## Results for crystals that contain hafnium: quasiparticle mass enhancement and maximum instantaneous d-shell moment

For this report I calculated the quasiparticle mass enhancement and maximum instantaneous d-shell moment of 11 crystals that contain hafnium with PBEsol+DMFT, using w2dynamics 1.1.5 on the bands of Quantum ESPRESSO 7.5, and the results are collected in the table. Before these calculations, I had relaxed the crystal structures with r2SCAN. The DMFT results are for the paramagnetic state at 600 K. The mean atomic mass follows from the formula of each crystal and was not obtained from the calculations.

| crystal | mean atomic mass (u) | mass enhancement | max. instantaneous moment of a d shell (μB) |
|---|---|---|---|
| Ba2HfNbO6 (R-3m) | 64.21 | 1.32 | 1.488 |
| HfTiO (P2/c) | 80.79 | 1.14 | 1.549 |
| HfNi2Si2 (I4/mmm) | 70.41 | 1.13 | 0.963 |
| Hf3TiN4 (Pmmm) | 79.92 | 1.13 | 1.465 |
| HfTi2WSi4 (Pmm2) | 71.30 | 1.11 | 1.653 |
| HfMo2C3 (P-3m1) | 67.74 | 1.11 | 1.740 |
| HfMo2N (Cmmm) | 96.10 | 1.10 | 1.757 |
| Hf2Al3Ni (R-3m) | 82.77 | 1.06 | 1.021 |
| Hf2TiTaN2 (Amm2) | 102.30 | 1.05 | 1.500 |
| HfNb2C3 (P-3m1) | 66.72 | 1.04 | 1.651 |
| HfCuN2 (I4_1/amd) | 67.51 | 1.01 | 0.441 |

I found the largest maximum instantaneous d-shell moment for HfMo2N, at 1.757 μB, while the smallest belongs to HfCuN2, at 0.441 μB. For these crystals, knowing the maximum instantaneous d-shell moment does not tell me much about the mean atomic mass. Although the maximum instantaneous d-shell moment of HfMo2C3 (1.740 μB) hardly differs from that of HfMo2N (1.757 μB), the mean atomic mass is 67.74 u in one case and 96.10 u in the other.

Not all of these crystals are necessarily possible to make, and calculations like mine cannot show which are. Some exist only on paper.